**Computed maximum zone-centre phonon frequency without LO shift, density and transverse speed of sound for a set of crystals that contain indium**

This table contains calculated maximum zone-centre phonon frequency without LO shift, density and transverse speed of sound for 18 crystals that contain indium. Method: MACE-MPA-0. Code: MACE.

```
crystal       structure  max. phonon at Γ, no LO shift (cm⁻¹)  density (g/cm³)  transverse speed of sound (km/s)
Mg2In2HgBi           Pm                                176.10            7.412                             0.875
In2Ag8AuSb         Amm2                                131.76            9.976                             1.256
NaIn2            I4/mmm                                131.81            5.189                             1.321
Ga3In5Pd4         P-43m                                175.36            7.924                             1.447
InTe          rock salt                                 67.14            6.452                             1.524
LaInTeO             R3m                                214.53            6.099                             1.778
In2Ru              Fddd                                175.95            9.817                             1.943
LaIn2Sn          P4/mmm                                133.88            7.344                             1.962
AlInSe3             R3c                                241.75            5.381                             1.986
Al2In2BiP3           Pm                                363.36            4.684                             2.027
In5As2P2N           R3m                                510.14            5.221                             2.148
GaIn2As2P          Imm2                                309.06            5.009                             2.299
Ta2InCuO6           R32                                810.80            8.358                             2.352
Sc2GaInS6         P-6m2                                384.53            3.481                             2.429
Al3In2As4N           Cm                                614.99            4.590                             2.521
ScIn5N6            Pmm2                                581.18            6.101                             2.704
ZnGa2In2CdO8         Pm                                588.41            6.281                             2.729
Ga3In2N5            R3m                                676.79            6.309                             3.179
```

The transverse speed of sound is highest for Ga3In2N5 and lowest for Mg2In2HgBi, at 3.179 km/s and 0.875 km/s respectively. Crystals with a higher transverse speed of sound tend to have a higher maximum zone-centre phonon frequency without LO shift.

An exception is InTe: its transverse speed of sound is higher than that of Mg2In2HgBi (1.524 km/s against 0.875 km/s), yet its maximum zone-centre phonon frequency without LO shift is lower (67.14 cm⁻¹ against 176.10 cm⁻¹). The 4 crystals that contain nitrogen have a mean transverse speed of sound of 2.638 km/s, the remaining ones 1.852 km/s.